### Ionisation energy, electron affinity and band gap of films that contain bromine

So we have 12 films that contain bromine. For each, the table shows the ionisation energy, electron affinity and band gap, calculated with HSE06@PBE. The code was GPAW 26.7.0. The structures weren't relaxed with the same method. That was done beforehand with PBE.

| crystal | crystal structure | film | ionisation energy (eV) | electron affinity (eV) | band gap (eV) |
|---|---|---|---|---|---|
| Li2BrCl(110) | P4/mmm | 21.4 Å | 7.7 | 1.2 | 6.490 |
| K2BrCl(110) | P4/mmm | 9.8 Å | 7.0 | 1.3 | 5.716 |
| CsAlBr4(001) | Pnma | 5.1 Å | 7.6 | 2.0 | 5.644 |
| CsLiBr2(100) | P4/nmm | 13.1 Å | 6.8 | 1.5 | 5.289 |
| Cs2BrCl(10-10) | R-3m | 5.9 Å | 6.2 | 1.2 | 5.007 |
| CsPbBr3(010) | Pnma | 4.7 Å | 7.0 | 2.4 | 4.645 |
| CsKBr2(11-20) | R-3m | 7.4 Å | 6.1 | 1.5 | 4.622 |
| SrCaBr4(11-20) | R-3m | 7.8 Å | 6.5 | 1.9 | 4.555 |
| CsTlBrCl(110) | P4mm | 3.4 Å | 5.9 | 1.7 | 4.121 |
| PbSbBrO2(100) | I4mm | 3.9 Å | 6.4 | 2.9 | 3.524 |
| Si4Br(111) | – | 13 Å, H-capped, Br at the surface | 5.7 | 4.2 | 1.503 |
| Ag2IBr(100) | P4/nmm | 6.4 Å | 6.1 | 4.6 | 1.454 |

For the ionisation energy, the two ends are Li2BrCl(110) at 7.7 eV and Si4Br(111) at 5.7 eV. Put the band gap next to the ionisation energy. Mostly, when one goes up, so does the other. The trend isn't perfect. Compare CsKBr2(11-20) with PbSbBrO2(100). Band gap: 4.622 eV and 3.524 eV. Ionisation energy: 6.1 eV and 6.4 eV. So CsKBr2(11-20) has the larger band gap, but its ionisation energy is lower.